**Table of substitution energy, distance to the site's neighbours and change in volume per atom for point defects in crystals that contain germanium**

Here 9 point defects in crystals that contain germanium are listed with substitution energy, distance to the site's neighbours and change in volume per atom. These values were calculated in UPET 0.3.1 with PET-OMat-S+D3(BJ).

<table>
<tr><th>crystal</th><th>crystal structure</th><th>defect</th><th>substitution energy (eV)</th><th>mean distance to neighbours (Å)</th><th>change in volume (%)</th></tr>
<tr><td>TiPtGe</td><td>half-Heusler</td><td>Au-doped, cell of 24 atoms</td><td>1.677</td><td>2.6113</td><td>0.556</td></tr>
<tr><td>GeSn3Se8</td><td>P-3m1</td><td>Ga-doped, cell of 36 atoms</td><td>0.340</td><td>2.6308</td><td>−2.208</td></tr>
<tr><td>Si3GeC4</td><td>P-43m</td><td>Li-doped, cell of 32 atoms</td><td>4.214</td><td>2.0713</td><td>0.363</td></tr>
<tr><td>Ge3N4</td><td>Fd-3m</td><td>Al-doped, cell of 28 atoms</td><td>−1.296</td><td>1.9103</td><td>0.152</td></tr>
<tr><td>Si2GeO6</td><td>C2</td><td>Ga-doped, cell of 36 atoms</td><td>4.882</td><td>1.8302</td><td>0.762</td></tr>
<tr><td>Y2Ge2O7</td><td>Fd-3m</td><td>Ga-doped, cell of 44 atoms</td><td>0.965</td><td>1.9941</td><td>0.627</td></tr>
<tr><td>Mg2HfGeO6</td><td>R3</td><td>Bi-doped, cell of 40 atoms</td><td>7.958</td><td>2.2476</td><td>1.417</td></tr>
<tr><td>MgZnGeSnO6</td><td>R3</td><td>In-doped, cell of 40 atoms</td><td>3.424</td><td>2.1826</td><td>1.786</td></tr>
<tr><td>Ba2Ge</td><td>Pnma</td><td>Ga-doped, cell of 24 atoms</td><td>0.920</td><td>3.5844</td><td>0.224</td></tr>
</table>

Of the crystals in the table, In-doped MgZnGeSnO6 has the largest change in volume per atom, at 1.786 %. The smallest change in volume per atom belongs to Ga-doped GeSn3Se8, at −2.208 %. In most pairs of crystals, the one with the larger change in volume per atom also has the higher substitution energy.

One exception is Ga-doped Y2Ge2O7. Its change in volume per atom of 0.627 % exceeds the 0.363 % of Li-doped Si3GeC4. Its substitution energy, 0.965 eV, is nevertheless lower than the 4.214 eV of Li-doped Si3GeC4. In-doped MgZnGeSnO6 and Ga-doped Si2GeO6 form another exception. In-doped MgZnGeSnO6 has the larger change in volume per atom of the two, at 1.786 % against 0.762 %. Its substitution energy, however, is lower than that of Ga-doped Si2GeO6, at 3.424 eV against 4.882 eV.

All defects here carry no charge. Atoms are exchanged with the pure elements in the energy reference.